# Table of change in volume per atom and density of states near the Fermi level for point defects in crystals that contain niobium

For 20 point defects in crystals that contain niobium, change in volume per atom and density of states near the Fermi level were computed at the r2SCAN level with the unnamed plane-wave code, as listed below.

```
crystal     crystal structure                      defect  change in volume (%)  DOS within 0.4 eV of the Fermi level (states/eV per atom)
Ta3NbO8                P4/mmm  In-doped, cell of 48 atoms                 10.63                                                       0.31
NbCrW2N4                 P3m1                     12.5% S                  5.01                                                       0.51
NbCr2             cubic Laves  Sb-doped, cell of 24 atoms                  2.62                                                       0.92
TaNb2WO8                 Cmm2                    12.5% Sb                  1.47                                                       0.33
Hf2Ta2NbC5                R3m  Zr-doped, cell of 30 atoms                  1.05                                                       0.25
TiNb3N4                  Imm2                     12.5% C                  0.85                                                       0.45
HfNbCN                    R3m   B-doped, cell of 28 atoms                  0.64                                                       0.31
Nb2GaC               P6_3/mmc  Hf-doped, cell of 32 atoms                  0.60                                                       0.38
Nb4P3C                   P3m1                     5.56% S                  0.30                                                       0.45
Hf3TaNb2N6               P3m1  Zr-doped, cell of 48 atoms                  0.15                                                       0.29
TiNb5C3N3                  Cm                     16.7% O                  0.12                                                       0.34
Ta2NbP3                  Amm2  Ti-doped, cell of 30 atoms                 −0.05                                                       0.26
NbAl5Ni2               I4/mmm  Fe-doped, cell of 32 atoms                 −0.19                                                       0.29
TiNbAl6                  C2/m  Ge-doped, cell of 24 atoms                 −0.38                                                       0.26
NbMoN2                   Pmm2   W-doped, cell of 32 atoms                 −0.39                                                       0.41
Nb2InC               P6_3/mmc  Mo-doped, cell of 32 atoms                 −0.59                                                       0.43
Nb2Ni                  I4/mcm  Mo-doped, cell of 24 atoms                 −0.70                                                       0.99
Nb4Sn3                 I4/mmm  Ga-doped, cell of 35 atoms                 −0.85                                                       0.54
Nb3Sn                   Pm-3n  Ga-doped, cell of 32 atoms                 −0.95                                                       1.11
Nb3S4                  P6_3/m   V-doped, cell of 28 atoms                 −1.08                                                       0.43
```

Sorting by density of states near the Fermi level gives no recognizable pattern in change in volume per atom. The change in volume per atom ranges from −1.08 % for V-doped Nb3S4 to 10.63 % for In-doped Ta3NbO8.